## Density of states at the Fermi level and surface energy of films that contain germanium

The table lists the density of states at the Fermi level and surface energy of 7 films that contain germanium, calculated with PBE in the unnamed code.

```json
[
  {"crystal": "WSiGe(110)", "crystal structure": "I4mm", "film": "13.9 Å", "DOS at the Fermi level (states/eV per atom)": 0.6, "surface energy (J/m²)": 1.95},
  {"crystal": "NiPtSiGe(010)", "crystal structure": "Pmc2_1", "film": "11.9 Å", "DOS at the Fermi level (states/eV per atom)": 0.5, "surface energy (J/m²)": 1.71},
  {"crystal": "NiRuGe2(100)", "crystal structure": "P2_1", "film": "9.5 Å", "DOS at the Fermi level (states/eV per atom)": 0.6, "surface energy (J/m²)": 1.39},
  {"crystal": "Ni2SiGe(001)", "crystal structure": "P2_1/m", "film": "17.3 Å", "DOS at the Fermi level (states/eV per atom)": 0.3, "surface energy (J/m²)": 1.34},
  {"crystal": "TiGe(0001)", "crystal structure": "P6_3/mmc", "film": "10.1 Å", "DOS at the Fermi level (states/eV per atom)": 0.2, "surface energy (J/m²)": 1.20},
  {"crystal": "Li2AgGe(10-11)", "crystal structure": "R-3m", "film": "7.7 Å", "DOS at the Fermi level (states/eV per atom)": 0.3, "surface energy (J/m²)": 0.87},
  {"crystal": "Si2GeC(11-20)", "crystal structure": "R3m", "film": "5.2 Å", "DOS at the Fermi level (states/eV per atom)": 0.4, "surface energy (J/m²)": 0.64}
]
```

Compared pair by pair, the crystal whose density of states at the Fermi level is higher usually has the higher surface energy too. The tendency does not hold for Si2GeC(11-20) and TiGe(0001). Although Si2GeC(11-20) has a higher density of states at the Fermi level (0.4 states/eV per atom against 0.2 states/eV per atom), its surface energy of 0.64 J/m² is lower than the 1.20 J/m² of TiGe(0001).